For 7 aluminium interstitials, I computed the defect formation energy and maximum shift of a host atom with SevenNet 0.13.0 at the SevenNet-l3i5+D3(BJ) level, and the results are collected in the following table.

```
crystal      crystal structure                             defect  defect formation energy (eV)  max. shift of a host atom (Å)
AlGa3As2P2                P3m1  Al interstitial, cell of 33 atoms                         1.508                            2.5
AlP                   wurtzite  Al interstitial, cell of 37 atoms                         1.628                            0.2
NbAlPb2O6               P4/mmm  Al interstitial, cell of 31 atoms                         1.536                            0.3
Al4CdP4Se                  R3m  Al interstitial, cell of 41 atoms                         2.017                            0.3
AlInAsP                   Pmm2  Al interstitial, cell of 33 atoms                         2.058                            0.1
Al4GaSb2As3                R3m  Al interstitial, cell of 31 atoms                         1.757                            0.2
AlGaS3                    C2/m  Al interstitial, cell of 31 atoms                         0.892                            2.0
```

Where one crystal has a larger maximum shift of a host atom than another, its defect formation energy is in most cases lower. Compared with the Al interstitial in AlP, the Al interstitial in Al4CdP4Se has a larger maximum shift of a host atom, 0.3 Å against 0.2 Å. Its defect formation energy, however, is higher: 2.017 eV for the Al interstitial in Al4CdP4Se and 1.628 eV for the Al interstitial in AlP. The 3 crystals that contain gallium have a mean defect formation energy of 1.386 eV, and the others one of 1.810 eV.